In this exercise we work with 16 crystals of space group R3, whose minimum direct gap, effective hole mass and formation energy were computed at the PBEsol level in VASP.

| crystal | minimum direct gap (eV) | hole mass (mₑ) | formation energy (eV/atom) |
|---|---|---|---|
| Si6Ge7Sn | 1.184 | 0.13 | 0.028 |
| Al8AsP7 | 0.897 | 0.30 | -0.421 |
| Zn3SeS2 | 1.731 | 0.36 | -0.754 |
| CaTiSb2S6 | 0.747 | 0.55 | -0.915 |
| MgZn5O6 | 1.089 | 0.57 | -1.696 |
| ScGa2InSe6 | 0.625 | 0.66 | -0.712 |
| Sc2AlInSe6 | 0.834 | 0.74 | -1.119 |
| TiWH2O6 | 2.450 | 0.97 | -1.896 |
| Li7VO6 | 1.837 | 1.07 | -2.095 |
| Li7TaO6 | 4.670 | 1.14 | -2.268 |
| Li7NbO6 | 4.054 | 1.19 | -2.225 |
| K6NbAsSe8 | 1.335 | 1.22 | -0.925 |
| HfAl2SnO6 | 2.962 | 1.25 | -2.743 |
| TiMn2SnO6 | 0.736 | 1.42 | -2.006 |
| LaAlGa2O6 | 3.196 | 1.92 | -2.569 |
| GeSb2O6 | 1.866 | 2.70 | -1.306 |

Reading down the column, GeSb2O6 has the largest effective hole mass, 2.70 mₑ, and Si6Ge7Sn the smallest, 0.13 mₑ. Formation energy and effective hole mass tend to move in opposite directions here, a higher formation energy mostly coming with a smaller effective hole mass. Compare GeSb2O6 with Li7TaO6. With -1.306 eV/atom against -2.268 eV/atom, GeSb2O6 has the higher formation energy, and still its effective hole mass is larger: 2.70 mₑ against 1.14 mₑ.